The table below covers 17 crystals with the half-Heusler structure that contain antimony and gives the heat capacity at 300 K and minimum optical phonon frequency of each. PET-OMAD-S calculations in UPET supply every value.

| crystal | isobaric heat capacity at 300 K (J/(K·mol of atoms)) | min. optical phonon at Γ (cm⁻¹) |
|---|---|---|
| CaAuSb | 24.7 | 105.70 |
| MgAgSb | 24.9 | 132.23 |
| MgPtSb | 24.2 | 137.18 |
| InNiSb | 24.8 | 137.68 |
| LuPdSb | 24.8 | 138.03 |
| MgPdSb | 24.3 | 150.56 |
| LuNiSb | 24.4 | 155.95 |
| MgCuSb | 24.3 | 159.72 |
| ScPdSb | 24.0 | 166.44 |
| YNiSb | 24.2 | 168.05 |
| TaFeSb | 23.5 | 178.53 |
| MgNiSb | 23.8 | 181.57 |
| NbRuSb | 23.7 | 182.74 |
| NbCoSb | 24.2 | 192.31 |
| NbFeSb | 23.4 | 203.08 |
| TiRhSb | 23.6 | 204.99 |
| TiCoSb | 23.2 | 231.67 |

The table's highest heat capacity at 300 K belongs to MgAgSb (24.9 J/(K·mol of atoms)), its lowest to TiCoSb (23.2 J/(K·mol of atoms)). Crystals with a higher minimum optical phonon frequency mostly have a lower heat capacity at 300 K. Compare LuNiSb with MgPtSb: LuNiSb has a higher minimum optical phonon frequency (155.95 cm⁻¹ against 137.18 cm⁻¹), and still its heat capacity at 300 K is higher (24.4 J/(K·mol of atoms) against 24.2 J/(K·mol of atoms)). The minimum optical phonon frequency of NbCoSb (192.31 cm⁻¹) is higher than that of TaFeSb (178.53 cm⁻¹), and still the heat capacity at 300 K of NbCoSb, 24.2 J/(K·mol of atoms), is higher than the 23.5 J/(K·mol of atoms) of TaFeSb. This pair also runs against the tendency. The series MgNiSb 23.8 J/(K·mol of atoms), MgPdSb 24.3 J/(K·mol of atoms), MgPtSb 24.2 J/(K·mol of atoms), in which one element descends its group, shows no consistent rise or fall in the heat capacity at 300 K.